This section reports calculated distance to the site's neighbours and change in volume per atom for 10 point defects in crystals that contain antimony. All values were obtained with PBE as implemented in the unnamed code.

| crystal | crystal structure | defect | mean distance to neighbours (Å) | change in volume (%) |
|---|---|---|---|---|
| In6SbAs5 | Pm | 16.7% Cd | 2.6757 | -0.6 |
| Ga4In2Sb5P | Pm | Te-doped, cell of 24 atoms | 2.8372 | 1.2 |
| Ga2BiSb | R3m | 14.3% Te | 2.8028 | 0.6 |
| CaZn2Sb2 | P-3m1 | In-doped, cell of 30 atoms | 2.8961 | 1.8 |
| GaAlSb2 | R3m | As-doped, cell of 64 atoms | 2.5481 | -0.7 |
| GdYSb2 | R-3m | Ca-doped, cell of 28 atoms | 3.1726 | 0.6 |
| Ga3In2Sb5 | R3m | Ge-doped, cell of 30 atoms | 2.7268 | -0.6 |
| Al4SbAsP2 | Pm | 8.33% Si | 2.4404 | 0.3 |
| GaInSbP | P3m1 | Pb-doped, +2% biaxial strain in the (0001) plane, cell of 36 atoms | 2.9444 | 0.4 |
| LiSbSe2 | P2_1/m | 12.5% Ge | 2.7182 | -3.0 |

No crystal in the table exceeds the distance to the site's neighbours of Ca-doped GdYSb2, which is 3.1726 Å, and none falls below that of Al4SbAsP2 with 8.33% Si, which is 2.4404 Å. In general, the distance to the site's neighbours is larger where the change in volume per atom is larger, with some exceptions. Not every pair follows the trend, however. Al4SbAsP2 with 8.33% Si has a larger change in volume per atom than LiSbSe2 with 12.5% Ge, with 0.3 % compared with -3.0 %, but its distance to the site's neighbours of 2.4404 Å is smaller than the 2.7182 Å of LiSbSe2 with 12.5% Ge. The tendency likewise fails for Te-doped Ga4In2Sb5P relative to Pb-doped GaInSbP. With values of 1.2 % and 0.4 %, the change in volume per atom of Te-doped Ga4In2Sb5P is larger, whereas its distance to the site's neighbours (2.8372 Å) is smaller than that of Pb-doped GaInSbP (2.9444 Å).